Point defects in crystals that contain sulfur: calculated maximum shift of a host atom, outward shift of the neighbours and defect formation energy

The table below contains 17 point defects in crystals that contain sulfur, together with their maximum shift of a host atom, outward shift of the neighbours and defect formation energy as calculated in MACE 0.3.16 with MACE-MPA-0+D3(BJ).

```
crystal     crystal structure                                               defect  max. shift of a host atom (Å)  mean outward shift of neighbours (Å)  defect formation energy (eV)
ZrSn3Se5S3                 Pm  S vacancy (next to 1 Sn and 2 Zr), cell of 23 atoms                          1.005                                  -0.1                         2.356
Zn6Te2Se3S               P3m1           Te vacancy (site 2 of 2), cell of 35 atoms                          0.794                                  -0.2                         2.896
Cd5Te2SeS2                R3m           Te vacancy (site 1 of 2), cell of 29 atoms                          0.729                                  -0.5                         2.025
CdS               zinc blende                          S vacancy, cell of 31 atoms                          0.623                                  -0.4                         1.427
In8Se5S3                   Pm           Se vacancy (site 1 of 5), cell of 31 atoms                          0.359                                  -0.3                         2.408
Hf2Se3S                  P3m1           Se vacancy (site 1 of 6), cell of 35 atoms                          0.325                                   0.3                         3.192
GeSeS                       –                  Se vacancy, sheet, cell of 35 atoms                          0.313                                   0.3                         0.351
BiSI                     Pnma                   Bi-on-S antisite, cell of 24 atoms                          0.198                                   0.1                         1.647
ZnCd3S4                  P3m1                  Cd-on-Zn antisite, cell of 32 atoms                          0.167                                   0.1                         0.160
ZrSO                   P4/nmm                         Zr vacancy, cell of 23 atoms                          0.161                                   0.2                         7.322
Zn4CdS5                   R3m    Cd-on-Zn antisite (site 1 of 4), cell of 30 atoms                          0.157                                   0.2                         0.440
Bi2SO2                 I4/mmm                         Bi vacancy, cell of 24 atoms                          0.141                                   0.1                         5.030
TiSnSeS3                 P3m1                   S-on-Sn antisite, cell of 24 atoms                          0.140                                  -0.1                         2.248
WMoS4                   P-3m1                   S-on-Mo antisite, cell of 48 atoms                          0.131                                   0.0                         5.336
ZrHfS4                  P-3m1           S vacancy (next to 3 Zr), cell of 23 atoms                          0.113                                   0.1                         3.162
Ga8Se5S3                 P3m1     Se-on-S antisite (site 1 of 3), cell of 48 atoms                          0.057                                   0.1                         0.176
HfSnSe3S                 P3m1                  Se-on-Sn antisite, cell of 24 atoms                          0.037                                   0.0                         1.906
```

There is no clear tendency linking the defect formation energy to the outward shift of the neighbours here. Among these crystals, the defect formation energy of the Zr vacancy in ZrSO is the highest, at 7.322 eV. That of the Cd-on-Zn antisite in ZnCd3S4 is the lowest, at 0.160 eV.